# Calculated minimum direct gap and electron affinity of sheets that contain indium

Using VASP 6.6.1 with HSEsol, I obtained minimum direct gap and electron affinity for 6 sheets that contain indium. These are listed in the table. I took the crystal structures from a previous relaxation with PBE+D3(BJ).

| crystal | form | minimum direct gap (eV) | electron affinity (eV) |
|---|---|---|---|
| GaInS2 | 2 layers | 2.43 | 4.377 |
| In2SeS | 2 layers | 2.03 | 4.338 |
| In2S3 | parallel, S over a deeper S | 1.84 | 5.817 |
| InSe | parallel, Se over a hollow | 1.75 | 4.445 |
| ScInS3 | single layer | 1.66 | 5.656 |
| InS | single layer | 2.84 | 4.254 |

Of all the crystals, InS has the largest minimum direct gap, at 2.84 eV, and ScInS3 has the smallest, at 1.66 eV. In most cases a larger electron affinity goes along with a smaller minimum direct gap. GaInS2 and In2SeS are an exception. GaInS2 has the larger electron affinity (4.377 eV against 4.338 eV). Yet its minimum direct gap is larger, at 2.43 eV against 2.03 eV.